### Bulk modulus, density, mean nearest-neighbour distance and Young's modulus across crystals of space group Pmm2

For 13 crystals of space group Pmm2 we calculated the bulk modulus, density, mean nearest-neighbour distance and Young's modulus with PET-MAD-S 1.6 in UPET 0.3.1, and the results are gathered in the table below.

| crystal | bulk modulus (GPa) | density (g/cm³) | mean nearest-neighbour distance (Å) | Young's modulus (GPa) |
|---|---|---|---|---|
| Nb4CN3 | 268 | 8.139 | 2.1987 | 452 |
| Nb3Al2W3 | 174 | 11.264 | 2.6009 | 258 |
| Ti2TaNbSi4 | 146 | 6.563 | 2.5868 | 173 |
| TaNb3Bi4 | 122 | 11.696 | 2.8696 | 163 |
| Mg3Zn4InPt4 | 116 | 10.457 | 2.6600 | 141 |
| Sn5C3 | 94 | 6.684 | 2.2826 | 118 |
| Ag2AuPd | 116 | 12.810 | 2.8320 | 94 |
| AlGaSbP | 63 | 4.225 | 2.4710 | 90 |
| Al2SbAs | 58 | 3.989 | 2.5313 | 84 |
| Cd3Cu5 | 97 | 9.068 | 2.6328 | 74 |
| Mg3SbAs | 42 | 3.401 | 2.7193 | 66 |
| Ca2Li2SbAs | 40 | 3.428 | 2.7337 | 64 |
| InAg6Bi | 74 | 10.311 | 2.9428 | 51 |

Sorting the table by bulk modulus shows the Young's modulus mostly rising with it, so crystals with a higher bulk modulus usually have a higher Young's modulus. The tendency does not hold for Cd3Cu5 and AlGaSbP. Although the bulk modulus of Cd3Cu5 is higher (97 GPa against 63 GPa), its Young's modulus is lower than that of AlGaSbP (74 GPa against 90 GPa). The highest bulk modulus in the table belongs to Nb4CN3 (268 GPa), and the lowest to Ca2Li2SbAs (40 GPa).